For 6 crystals of space group I-43m that contain boron I have put together the lattice parameter a and density below. None of these numbers are measured. They come from PBE calculations run in VASP. Unlike the other columns, the mean atomic mass is simply worked out from the formula and is not a computed result.

```
crystal  a (Å)  density (g/cm³)  mean atomic mass (u)
Pd4B     5.364              9.4                 87.30
B3As5    6.175              5.7                 50.88
BAs      6.605              4.0                 42.87
Ti4B     5.405              4.3                 40.46
BP4      5.240              3.1                 26.94
AlB3P4   5.696              3.3                 22.91
```

The lattice parameter a is largest for BAs (6.605 Å) and smallest for BP4 (5.240 Å). I could not find any clear connection between the density and the lattice parameter a in these crystals.

Keep in mind that PBE tends to overestimate volumes a little, which makes the densities slightly too low.